### Density, elastic constant C44 and elastic constant C33 across crystals that contain gallium

Calculations with PET-OMAD-S in UPET 0.3.1 supplied the density, elastic constant C44 and elastic constant C33 shown for the 11 crystals that contain gallium in this table.

<table>
<tr><th>crystal</th><th>structure</th><th>density (g/cm³)</th><th>C44 (GPa)</th><th>C33 (GPa)</th></tr>
<tr><td>GaInSb2</td><td>I-42d</td><td>5.7</td><td>29.17</td><td>62.8</td></tr>
<tr><td>Ga2In5P7</td><td>R3m</td><td>4.6</td><td>29.33</td><td>131.2</td></tr>
<tr><td>GaInP2</td><td>P3m1</td><td>4.5</td><td>29.53</td><td>149.2</td></tr>
<tr><td>AlGa2As2P</td><td>P3m1</td><td>4.4</td><td>33.07</td><td>135.5</td></tr>
<tr><td>Ga3B2Sb2P3</td><td>R3m</td><td>4.9</td><td>34.25</td><td>184.2</td></tr>
<tr><td>Al2Ga4P3N3</td><td>P3m1</td><td>4.3</td><td>48.38</td><td>239.0</td></tr>
<tr><td>Ga4In3N7</td><td>R3m</td><td>6.5</td><td>57.51</td><td>315.8</td></tr>
<tr><td>AlGaInN3</td><td>P3m1</td><td>5.7</td><td>64.64</td><td>349.6</td></tr>
<tr><td>Sc2GaIn2N5</td><td>R-3m</td><td>6.7</td><td>77.73</td><td>359.9</td></tr>
<tr><td>GaIn2N3</td><td>P-3m1</td><td>8.2</td><td>96.76</td><td>370.2</td></tr>
<tr><td>YSc2GaN4</td><td>I4/mmm</td><td>5.4</td><td>117.79</td><td>388.0</td></tr>
</table>

- The elastic constant C44 and the elastic constant C33 move largely in step, and a higher elastic constant C33 is found mostly among the crystals whose elastic constant C44 is higher.
- Not every pair follows it, however. For AlGa2As2P the elastic constant C44 is 33.07 GPa and for GaInP2 it is 29.53 GPa, so AlGa2As2P has the higher elastic constant C44, but its elastic constant C33 of 135.5 GPa is lower than the 149.2 GPa found for GaInP2.
- Of the crystals in the table, YSc2GaN4 has the highest elastic constant C44, at 117.79 GPa, and GaInSb2 has the lowest, at 29.17 GPa.